Computed maximum shift of a host atom and defect formation energy of selected point defects in crystals that contain germanium

This table contains 13 point defects in crystals that contain germanium together with their maximum shift of a host atom and defect formation energy, each calculated with PET-OMAD-S as implemented in UPET 0.3.1.

```json
[
  {"crystal": "SrPd2Ge2", "crystal structure": "I4/mmm", "defect": "Sr interstitial, cell of 26 atoms", "max. shift of a host atom (Å)": 1.37, "defect formation energy (eV)": 3.3},
  {"crystal": "Ge9Sn", "crystal structure": "R3m", "defect": "Ge vacancy (site 6 of 9), cell of 29 atoms", "max. shift of a host atom (Å)": 0.77, "defect formation energy (eV)": 2.3},
  {"crystal": "Si3Ge5", "crystal structure": "R3m", "defect": "Si vacancy (site 3 of 3), cell of 31 atoms", "max. shift of a host atom (Å)": 0.64, "defect formation energy (eV)": 2.2},
  {"crystal": "ScAgGe", "crystal structure": "P-62m", "defect": "Ag-on-Ge antisite (next to 3 Ag and 6 Sc), cell of 27 atoms", "max. shift of a host atom (Å)": 0.09, "defect formation energy (eV)": 2.0},
  {"crystal": "Si3Ge3SnC", "crystal structure": "P3m1", "defect": "C-on-Si antisite (site 1 of 3), cell of 32 atoms", "max. shift of a host atom (Å)": 0.30, "defect formation energy (eV)": 1.9},
  {"crystal": "Si2GeSnC2", "crystal structure": "P3m1", "defect": "Si vacancy (4-fold site), cell of 23 atoms", "max. shift of a host atom (Å)": 0.33, "defect formation energy (eV)": 1.5},
  {"crystal": "Ge", "crystal structure": "diamond", "defect": "H interstitial, cell of 55 atoms", "max. shift of a host atom (Å)": 0.44, "defect formation energy (eV)": 1.1},
  {"crystal": "W4Si5Ge3", "crystal structure": "Cm", "defect": "H interstitial, cell of 37 atoms", "max. shift of a host atom (Å)": 0.20, "defect formation energy (eV)": 1.0},
  {"crystal": "Si4Ge3C", "crystal structure": "P-43m", "defect": "C-on-Ge antisite, cell of 32 atoms", "max. shift of a host atom (Å)": 0.37, "defect formation energy (eV)": 0.8},
  {"crystal": "Si5Ge2C3", "crystal structure": "R3m", "defect": "Ge-on-Si antisite (site 5 of 5), cell of 30 atoms", "max. shift of a host atom (Å)": 0.08, "defect formation energy (eV)": 0.5},
  {"crystal": "Ta2W2Si5Ge3", "crystal structure": "Pm", "defect": "Ge-on-Si antisite (site 4 of 5), cell of 24 atoms", "max. shift of a host atom (Å)": 0.03, "defect formation energy (eV)": 0.5},
  {"crystal": "Si3Ge4Pb", "crystal structure": "P-4m2", "defect": "Si-on-Ge antisite (next to 2 Pb and 2 Si), cell of 32 atoms", "max. shift of a host atom (Å)": 0.04, "defect formation energy (eV)": 0.2},
  {"crystal": "Si3Ge2SnC2", "crystal structure": "P3m1", "defect": "Ge-on-Sn antisite, cell of 32 atoms", "max. shift of a host atom (Å)": 0.14, "defect formation energy (eV)": -0.2}
]
```

Among the listed crystals, the maximum shift of a host atom is largest for the Sr interstitial in SrPd2Ge2 (1.37 Å) and smallest for the Ge-on-Si antisite in Ta2W2Si5Ge3 (0.03 Å). With some exceptions, the crystals with a higher defect formation energy are also those with a larger maximum shift of a host atom. The Ag-on-Ge antisite in ScAgGe and the C-on-Ge antisite in Si4Ge3C do not follow this trend. The Ag-on-Ge antisite in ScAgGe has the higher defect formation energy (2.0 eV against 0.8 eV), but its maximum shift of a host atom is smaller (0.09 Å against 0.37 Å).

All defects are neutral, and their energies refer to atoms exchanged with the pure elements.